Here we collect band gap and effective electron mass of 6 crystals that contain nitrogen, each value calculated with LDA using SIESTA 5.4.2. We take structures that were relaxed beforehand with PBEsol, not with the method of these calculations.

| crystal | band gap (eV) | electron mass (mₑ) |
|---|---|---|
| GeSn2N4 (P2_1/m) | 0.59 | 0.1 |
| Si2PbN4 (Pm) | 0.88 | 0.4 |
| Al2GaIn2N5 (Imm2) | 1.19 | 0.2 |
| ScIn2N3 (P-3m1) | 1.24 | 0.2 |
| Sc2Al2InN5 (Immm) | 1.31 | 0.6 |
| Si3N4 (P6_3/m) | 3.99 | 0.5 |

The band gap is largest for Si3N4 (3.99 eV) and smallest for GeSn2N4 (0.59 eV). The band gap and the effective electron mass tend to rise together here: a larger band gap usually comes with a larger effective electron mass. Not every pair follows the pattern. For ScIn2N3 and Si2PbN4, the band gaps are 1.24 eV and 0.88 eV, so ScIn2N3 has the larger band gap, yet the effective electron masses are 0.2 mₑ and 0.4 mₑ, and the effective electron mass of ScIn2N3 is the smaller one.